For 15 crystals that contain calcium, the mean nearest-neighbour distance, formation energy and band gap were calculated with TM, using VASP. The results are given in the table below.

```
crystal            mean nearest-neighbour distance (Å)  formation energy (eV/atom)  band gap (eV)
CaZnTe2 (P-31m)                                 2.9808                      -0.800            0.0
CaZn5Te6 (P-31m)                                2.8491                      -0.346            0.0
CaAg2Ge2 (I4/mmm)                               2.6530                      -0.320            0.0
CaCu2Ge2 (I4/mmm)                               2.5596                      -0.405            0.0
CaNi2Ge2 (I4/mmm)                               2.4961                      -0.566            0.0
CaSiAs2 (I-42d)                                 2.4899                      -0.600            0.8
CaCo2Ge2 (I4/mmm)                               2.4638                      -0.494            0.0
Ca4H3F5 (P-43m)                                 2.3516                      -2.749            4.8
Ca4H7F (P-43m)                                  2.3354                      -1.036            1.1
CaPbO3 (R-3)                                    2.1962                      -1.893            1.5
CaSnO3 (R-3)                                    2.1132                      -2.417            3.1
CaReF6 (R-3m)                                   2.0396                      -2.708            1.8
Ca2VO4 (I4/mmm)                                 2.0157                      -2.902            0.0
CaTiO3 (R-3)                                    1.9803                      -3.209            3.7
CaGeO3 (R-3)                                    1.9746                      -2.380            3.9
```

The largest mean nearest-neighbour distance in the table belongs to CaZnTe2 (2.9808 Å), and the smallest belongs to CaGeO3 (1.9746 Å). The mean nearest-neighbour distance and the formation energy mostly move in the same direction. A crystal with a larger mean nearest-neighbour distance usually also has a higher formation energy. One exception: CaZnTe2 has a larger mean nearest-neighbour distance than CaCu2Ge2 (2.9808 Å against 2.5596 Å), while the formation energy of CaZnTe2 is lower (-0.800 eV/atom against -0.405 eV/atom). Although Ca4H3F5 and Ca4H7F share almost the same mean nearest-neighbour distance (2.3516 Å against 2.3354 Å), the formation energy of Ca4H3F5 is -2.749 eV/atom and that of Ca4H7F is -1.036 eV/atom. The series CaGeO3 1.9746 Å, CaSnO3 2.1132 Å, CaPbO3 2.1962 Å differs only in one element, taken further down the same group each time. Along it, the mean nearest-neighbour distance increases steadily.